Crystals of space group P-6m2: volume per atom and elastic constant C13

Here we collect 9 crystals of space group P-6m2. For each, the volume per atom and elastic constant C13 were calculated with MACE-MPA-0+D3(BJ), using MACE 0.3.16.

<table>
<tr><th>crystal</th><th>volume per atom (Å³)</th><th>C13 (GPa)</th></tr>
<tr><td>Lu2AlGaO6</td><td>11.549</td><td>141</td></tr>
<tr><td>WMoSe4</td><td>20.480</td><td>20</td></tr>
<tr><td>AlGaIn2S6</td><td>20.592</td><td>53</td></tr>
<tr><td>Lu2ScGaO6</td><td>12.441</td><td>120</td></tr>
<tr><td>Al2PN</td><td>15.681</td><td>16</td></tr>
<tr><td>Al2TeSe</td><td>27.276</td><td>15</td></tr>
<tr><td>MoTeSe</td><td>22.259</td><td>19</td></tr>
<tr><td>Hf2SO</td><td>13.918</td><td>104</td></tr>
<tr><td>In2SeS</td><td>28.744</td><td>11</td></tr>
</table>

For the elastic constant C13, the two extremes are Lu2AlGaO6, at 141 GPa, and In2SeS, at 11 GPa. There is a general tendency for the volume per atom to be smaller in crystals whose elastic constant C13 is higher. An exception appears with AlGaIn2S6 and Al2PN. The volume per atom of AlGaIn2S6 is larger (20.592 Å³, against 15.681 Å³ for Al2PN), even though AlGaIn2S6 has the higher elastic constant C13 (53 GPa, against 16 GPa). The 3 crystals that contain oxygen have a mean elastic constant C13 of 122 GPa, while the others have a mean of 22 GPa.